The following density of states near the Fermi level and work function values were obtained from VASP calculations with PBEsol. The set comprised 9 films with (11-20) faces.

```json
[
  {"crystal": "Si2As3P5(11-20)", "crystal structure": "–", "film": "9 Å, Si at the surface", "DOS within 0.2 eV of the Fermi level (states/eV per atom)": 0.529, "work function (eV)": 5.010},
  {"crystal": "SiGe2C(11-20)", "crystal structure": "P3m1", "film": "5.3 Å", "DOS within 0.2 eV of the Fermi level (states/eV per atom)": 0.521, "work function (eV)": 4.993},
  {"crystal": "TaB2(11-20)", "crystal structure": "–", "film": "9 Å, Ta at the surface", "DOS within 0.2 eV of the Fermi level (states/eV per atom)": 0.280, "work function (eV)": 4.813},
  {"crystal": "TaInS2(11-20)", "crystal structure": "P-6m2", "film": "6.6 Å", "DOS within 0.2 eV of the Fermi level (states/eV per atom)": 0.333, "work function (eV)": 4.319},
  {"crystal": "ScTaC2(11-20)", "crystal structure": "R-3m", "film": "7.9 Å", "DOS within 0.2 eV of the Fermi level (states/eV per atom)": 0.347, "work function (eV)": 3.939},
  {"crystal": "LaNi2Si(11-20)", "crystal structure": "R-3m", "film": "4.0 Å", "DOS within 0.2 eV of the Fermi level (states/eV per atom)": 0.957, "work function (eV)": 3.776},
  {"crystal": "SrAl2(11-20)", "crystal structure": "P6/mmm", "film": "13.9 Å", "DOS within 0.2 eV of the Fermi level (states/eV per atom)": 0.753, "work function (eV)": 3.758},
  {"crystal": "Ta2C(11-20)", "crystal structure": "CdI2 type", "film": "6.2 Å", "DOS within 0.2 eV of the Fermi level (states/eV per atom)": 0.960, "work function (eV)": 3.685},
  {"crystal": "SrLa(11-20)", "crystal structure": "WC type", "film": "5.8 Å", "DOS within 0.2 eV of the Fermi level (states/eV per atom)": 1.681, "work function (eV)": 2.631}
]
```

A higher density of states near the Fermi level mostly went together with a smaller work function. Against the tendency, Si2As3P5(11-20) shows a higher density of states near the Fermi level than TaInS2(11-20) (0.529 states/eV per atom vs. 0.333 states/eV per atom), while its work function is larger (5.010 eV vs. 4.319 eV). The largest work function in the table belonged to Si2As3P5(11-20), at 5.010 eV, and the smallest to SrLa(11-20), at 2.631 eV. The mean work function was 4.593 eV among the 3 crystals that contain silicon and 3.857 eV among the rest.